Worked example: densities of states near the Fermi level of crystals of space group R-3m

For 6 crystals of space group R-3m, the densities of states near the Fermi level are given in the following table. The values were obtained from calculations with PBE in GPAW 26.7.0. The crystal structures used here had been relaxed beforehand with a different method, PBEsol. It should be kept in mind that the mean atomic mass follows from the formula and is not a result of the calculations.

```
crystal     DOS within 0.2 eV of the Fermi level (states/eV per atom)  mean atomic mass (u)
Li6LaSc                                                         1.268                  28.2
K4PbP2                                                          0.948                  60.8
KLi6Sc                                                          0.939                  15.7
Al4CoNi3                                                        0.491                  42.9
Li4AlAgAu2                                                      0.316                  69.6
Li4AlAgPt2                                                      0.273                  69.1
```

As a rule, crystals with a higher density of states near the Fermi level are seen to have a lower mean atomic mass, although there are exceptions. The trend does not hold everywhere. Compared with KLi6Sc, Li6LaSc has a higher density of states near the Fermi level (1.268 states/eV per atom against 0.939 states/eV per atom), but its mean atomic mass is higher (28.2 u against 15.7 u).

The 3 crystals that contain aluminium have a mean density of states near the Fermi level of 0.360 states/eV per atom. For the others, a mean of 1.052 states/eV per atom is found. If K4PbP2 is compared with KLi6Sc, almost equal values of density of states near the Fermi level are found, 0.948 states/eV per atom and 0.939 states/eV per atom. The mean atomic mass is clearly different, though: 60.8 u and 15.7 u. Of all crystals in the table, Li6LaSc has the highest density of states near the Fermi level, 1.268 states/eV per atom, while Li4AlAgPt2 has the lowest density of states near the Fermi level, 0.273 states/eV per atom.